Crystals of space group Fm-3m and their net spin moment per atom and volume per atom

The net spin moment per atom and volume per atom given here for 9 crystals of space group Fm-3m are calculated values, obtained with PBEsol in GPAW.

| crystal | net moment per atom (μB) | volume per atom (Å³) |
|---|---|---|
| MnNi6Pt | 0.91 | 11.3 |
| TaFePb2O6 | 0.50 | 12.7 |
| GaRu3 | 0.32 | 13.7 |
| KNa2CrF6 | 0.30 | 16.0 |
| Rb2MoCl6 | 0.22 | 26.8 |
| Ba2NiWO6 | 0.20 | 12.9 |
| HfRuPb2O6 | 0.20 | 13.0 |
| KVAg2F6 | 0.16 | 16.0 |
| Sr2CuWO6 | 0.10 | 12.3 |

The volume per atom and the net spin moment per atom vary largely independently of each other in the table. The 4 crystals that contain oxygen have a mean volume per atom of 12.7 Å³, against 16.8 Å³ for the remaining ones.